**The change in volume per atom, maximum atomic spin moment, distance to the site's neighbours and maximum gap near the Fermi level of antimony-doped crystals**

Using VASP at the PBE level, we have calculated the change in volume per atom, maximum atomic spin moment, distance to the site's neighbours and maximum gap near the Fermi level of 11 antimony-doped crystals, and the table below sets them side by side.

| crystal | crystal structure | defect | change in volume (%) | max. spin moment of an atom (μB) | mean distance to neighbours (Å) | max. gap near the Fermi level (eV) |
|---|---|---|---|---|---|---|
| SiO2 | R32 | Sb-doped, cell of 27 atoms | 5.1 | 0.21 | 1.993 | 3.40 |
| Si3GeO8 | Immm | Sb-doped, cell of 48 atoms | 3.0 | 0.29 | 2.047 | 2.28 |
| Sc2Si2O7 | C2/m | Sb-doped, cell of 33 atoms | 3.0 | 0.20 | 1.979 | 1.99 |
| Si3N4 | P31c | Sb-doped, cell of 28 atoms | 5.0 | 0.22 | 2.045 | 1.53 |
| Mg2SeS | P-4m2 | Sb-doped, cell of 32 atoms | 1.9 | 0.26 | 2.772 | 1.43 |
| La2PbS4 | I-42d | Sb-doped, cell of 28 atoms | 1.0 | 0.26 | 3.122 | 1.24 |
| Si3Ge3N8 | Cc | Sb-doped, cell of 28 atoms | 2.9 | 0.20 | 2.058 | 1.23 |
| Rb2TiCl6 | Fm-3m | Sb-doped, cell of 36 atoms | 1.9 | 0.20 | 2.537 | 1.23 |
| HfSiC2 | R3m | Sb-doped, +2.25% biaxial strain in the (0001) plane, cell of 28 atoms | 1.6 | 0.08 | 2.233 | 1.07 |
| KBiS2 | R-3m | Sb-doped, cell of 28 atoms | 2.5 | 0.18 | 3.201 | 1.00 |
| FeS2 | Pnnm | Sb-doped, cell of 24 atoms | 3.8 | 0.24 | 2.437 | 0.29 |

In the table, Sb-doped SiO2 has the largest change in volume per atom and Sb-doped La2PbS4 the smallest, with values of 5.1 % and 1.0 % respectively. We can see a general tendency here: where the change in volume per atom is larger, the distance to the site's neighbours is mostly smaller. Looking closely, Sb-doped KBiS2 and Sb-doped HfSiC2 do not fit the pattern. The change in volume per atom is 2.5 % for Sb-doped KBiS2 and 1.6 % for Sb-doped HfSiC2, while the distance to the site's neighbours is 3.201 Å for Sb-doped KBiS2 and 2.233 Å for Sb-doped HfSiC2, so the distance to the site's neighbours of Sb-doped KBiS2 is larger. Splitting the table into the 6 crystals that contain silicon and those that do not, we find mean values of the change in volume per atom of 3.4 % and 2.2 % respectively.